In this table you will find 12 crystals of three elements. I computed their Young's modulus and elastic constant C44 with PET-OMAD-S, running UPET.

| crystal | structure | Young's modulus (GPa) | C44 (GPa) |
|---|---|---|---|
| InB4Sb5 | R3m | 59.91 | 8.86 |
| NaSrAs | half-Heusler | 40.87 | 13.75 |
| Al3Cu3Ir2 | P-6m2 | 110.89 | 22.35 |
| CuSbS2 | R-3m | 60.70 | 24.73 |
| KZnF3 | cubic perovskite | 94.01 | 32.36 |
| Li2CdPt | F-43m | 35.22 | 35.48 |
| CaRh2Si2 | I4/mmm | 180.87 | 70.69 |
| TaSi7C8 | P3m1 | 312.75 | 75.53 |
| GaIn2N3 | P-3m1 | 234.18 | 96.76 |
| Hf3Si3N8 | R-3m | 364.16 | 127.71 |
| K2W3O9 | P-3m1 | 318.69 | 171.94 |
| TaCo2Ru | P4/mmm | 339.73 | 177.21 |

If I compare two crystals from the table, the one with the higher elastic constant C44 more often than not has the higher Young's modulus. Not every pair fits. For Li2CdPt and Al3Cu3Ir2 the elastic constant C44 is 35.48 GPa and 22.35 GPa, the Young's modulus 35.22 GPa and 110.89 GPa, so Li2CdPt has the lower Young's modulus in spite of its higher elastic constant C44. If we sort the table by elastic constant C44, InB4Sb5 comes at one end with 8.86 GPa and TaCo2Ru at the other with 177.21 GPa.